Maximum shift of a host atom and defect formation energy in a set of nitrogen vacancies

For 13 nitrogen vacancies, the table lists the maximum shift of a host atom and defect formation energy as computed with PET-MAD-S 1.6. I ran all calculations in UPET 0.3.1.

```
crystal    crystal structure                                                     defect  max. shift of a host atom (Å)  defect formation energy (eV)
TaNbN2                  Pmm2        N vacancy (next to 2 Nb and 4 Ta), cell of 31 atoms                           0.02                           3.5
HfTi4N5                 R-3m                  N vacancy (site 2 of 3), cell of 39 atoms                           0.07                           2.7
Ta4N5                   I4/m                  N vacancy (5-fold site), cell of 35 atoms                           0.13                           0.1
Nb2CN                   Pmm2                                N vacancy, cell of 31 atoms                           0.06                           3.8
ZrTiN2                  Cmmm                  N vacancy (site 2 of 4), cell of 31 atoms                           0.06                           2.9
WMo3N4                 P-6m2                 N vacancy (next to 6 Mo), cell of 31 atoms                           0.10                           1.5
Zr2Hf2CN3               Imm2                  N vacancy (site 1 of 3), cell of 31 atoms                           0.05                           3.5
ZrHfTi2N4              I-4m2  N vacancy (next to 1 Hf, 3 Ti and 2 Zr), cell of 31 atoms                           0.07                           2.9
GaInN2                  P3m1        N vacancy (next to 3 Ga and 1 In), cell of 35 atoms                           0.37                           2.1
TaNbN                     Cm                  N vacancy (site 2 of 2), cell of 26 atoms                           0.04                           3.9
B2PN                     R3m                                N vacancy, cell of 27 atoms                           1.72                           2.8
ScAlN2                    Cm                  N vacancy (site 1 of 6), cell of 35 atoms                           0.06                           4.4
WMoN2                   Cmce         N vacancy (next to 4 Mo and 2 W), cell of 31 atoms                           0.16                           2.0
```

At the upper end of the defect formation energy values lies the N vacancy in ScAlN2 with 4.4 eV. At the lower end lies the N vacancy in Ta4N5 with 0.1 eV. Crystals with a larger maximum shift of a host atom tend to have a lower defect formation energy. An exception: the N vacancy in B2PN has a larger maximum shift of a host atom than the N vacancy in WMo3N4 (1.72 Å against 0.10 Å), yet its defect formation energy of 2.8 eV is higher than the 1.5 eV of the N vacancy in WMo3N4. Averaged over the 3 crystals that contain niobium, the defect formation energy is 3.7 eV. The remaining crystals average 2.5 eV.

I consider neutral defects only, with energies taken relative to the pure elements as the reservoirs for exchanged atoms.